# Table of elastic constant C33, mean nearest-neighbour distance and bulk modulus for crystals that contain bismuth

This table collects the elastic constant C33, mean nearest-neighbour distance and bulk modulus of 6 crystals that contain bismuth. The values come from PBEsol calculations carried out in VASP 6.6.1.

```
crystal  structure  C33 (GPa)  mean nearest-neighbour distance (Å)  bulk modulus (GPa)
Ca2BiCl       P3m1      46.02                                 2.88                  28
BaLiBi    P6_3/mmc      39.31                                 3.13                  30
MgTlBi      P4/nmm      44.12                                 3.09                  32
NaBeBi    P6_3/mmc      32.94                                 2.76                  32
Ca2Bi       I4/mmm      87.25                                 3.23                  34
Bi2O3        P-3m1     142.27                                 2.37                 126
```

Of all entries, Ca2Bi has the largest mean nearest-neighbour distance, at 3.23 Å. Bi2O3 has the smallest, at 2.37 Å. The mean nearest-neighbour distance and the bulk modulus show no evident connection here.